## Mean nearest-neighbour distance and surface energy computed for films with (001) faces

Below you will find 18 films with (001) faces, each with its mean nearest-neighbour distance and surface energy as calculated in LAMMPS with EAM.

```
crystal,crystal structure,film,mean nearest-neighbour distance (Å),surface energy (J/m²)
AlAg(001),I4_1/amd,10.5 Å,2.8145,1.00
Co3Ni2Pt(001),I4_1/amd,10.5 Å,2.5141,2.04
Fe3Co2(001),I4/mmm,14.1 Å,2.4530,1.81
Fe2Ni3(001),Immm,6.3 Å,2.4595,1.96
Pd(001),fcc,9.9 Å,2.7022,1.36
TaNi3(001),Pmmn,9.0 Å,2.4827,2.72
Pb(001),fcc,12.3 Å,3.3255,0.61
Ni2Cu3(001),C2/m,8.0 Å,2.4776,2.07
WMo2(001),Fmmm,13.3 Å,2.7219,2.06
Ru(001),fcc,15.2 Å,2.7118,2.87
TaW6(001),C2/m,14.0 Å,2.7253,3.02
Nb(001),bcc,16.5 Å,2.8036,2.36
AgW2(001),Fmmm,6.9 Å,2.7700,3.08
AlCu3(001),Pmmn,9.1 Å,2.5067,1.35
TiMo2(001),Fmmm,13.1 Å,2.7378,2.29
AuPt3(001),C2/c,4.6 Å,2.7043,1.05
ReW2(001),Fmmm,6.6 Å,2.6787,2.50
Fe(001),bcc,4.2 Å,2.5111,2.47
```

Pb(001) has the largest mean nearest-neighbour distance in the table, at 3.3255 Å. The smallest mean nearest-neighbour distance belongs to Fe3Co2(001), at 2.4530 Å. In this table the mean nearest-neighbour distance and the surface energy show no clear relation to each other.